**Elastic constant C44, band gap and elastic constant C13 of crystals that contain germanium**

The table lists the elastic constant C44, band gap and elastic constant C13 of 18 crystals that contain germanium. The values were calculated with PBE in the unnamed plane-wave code. The mean atomic mass comes from the formula alone, not from the calculations.

| crystal | C44 (GPa) | band gap (eV) | C13 (GPa) | mean atomic mass (u) |
|---|---|---|---|---|
| YScGe (I4/mmm) | 44 | 0.00 | 34.8 | 69 |
| Ge11Sn (P3m1) | 33 | 0.00 | 19.8 | 76 |
| LaSiGe (I-4m2) | 20 | 0.00 | 55.1 | 80 |
| La3ScGe3 (P-6m2) | 39 | 0.00 | 40.4 | 97 |
| Ge5Sn7 (P3m1) | 21 | 0.00 | 18.6 | 100 |
| Ge4TeSe3 (R3m) | 25 | 0.32 | 22.3 | 82 |
| GeC (R-3m) | 95 | 0.52 | 29.1 | 42 |
| Si9Ge (I-4m2) | 73 | 0.54 | 54.5 | 33 |
| Si5Ge (P3m1) | 55 | 0.57 | 35.6 | 36 |
| Si2Ge (P3m1) | 53 | 0.57 | 32.1 | 43 |
| Ge2SnN4 (R3m) | 108 | 0.72 | 78.3 | 46 |
| SiGe3Sn2N8 (R-3m) | 107 | 1.47 | 74.3 | 43 |
| Hf3Ge3N8 (P-6) | 35 | 1.50 | 86.5 | 62 |
| HfGeO4 (I4_1md) | 105 | 1.78 | 138.0 | 53 |
| LuNbSiGeO8 (I-4m2) | 86 | 2.87 | 130.6 | 41 |
| BaSr2MgGe2O8 (P-3m1) | 43 | 3.75 | 40.4 | 44 |
| ZrGeO4 (I4_1/a) | 66 | 3.79 | 123.1 | 38 |
| ZrHfGe2O8 (I-4) | 68 | 3.92 | 125.0 | 45 |

The elastic constant C44 of Ge2SnN4 is 108 GPa. This is the highest value in the table. The elastic constant C44 of LaSiGe is the lowest, at 20 GPa. The table shows a tendency. The higher the mean atomic mass, the lower the elastic constant C44, in most cases.

The tendency does not hold for Ge2SnN4 and Si5Ge. The mean atomic mass of Ge2SnN4 is higher: 46 u against 36 u. But its elastic constant C44 is higher: 108 GPa against 55 GPa. The table holds 3 crystals that contain nitrogen. The mean elastic constant C44 is 83 GPa for these and 55 GPa for the rest.